Here are 9 films with (11-20) faces, each with its work function and surface energy. The numbers come from calculations with PBEsol, run in VASP 6.6.1.

| crystal | crystal structure | film | work function (eV) | surface energy (J/m²) |
|---|---|---|---|---|
| TlBiTe2(11-20) | R-3m | 6.7 Å | 4.38 | 0.49 |
| Li(11-20) | R-3m | 7.7 Å | 2.89 | 0.49 |
| PtAs(11-20) | NiAs type | 5.8 Å | 5.11 | 0.86 |
| AgAu(11-20) | WC type | 10.1 Å | 4.75 | 1.13 |
| CoAgSi4(11-20) | R-3m | 7.6 Å | 4.80 | 1.18 |
| Al2Ni(11-20) | P-3m1 | 7.0 Å | 4.33 | 1.58 |
| TiTaSi2(11-20) | P-6m2 | 5.8 Å | 3.54 | 2.09 |
| CuPt(11-20) | R-3m | 5.4 Å | 5.17 | 2.23 |
| Ti2TaW3(11-20) | P3m1 | 9.0 Å | 4.71 | 2.75 |

The surface energy and the work function do not follow each other in any obvious way. The work function spans a range from 2.89 eV for Li(11-20) to 5.17 eV for CuPt(11-20).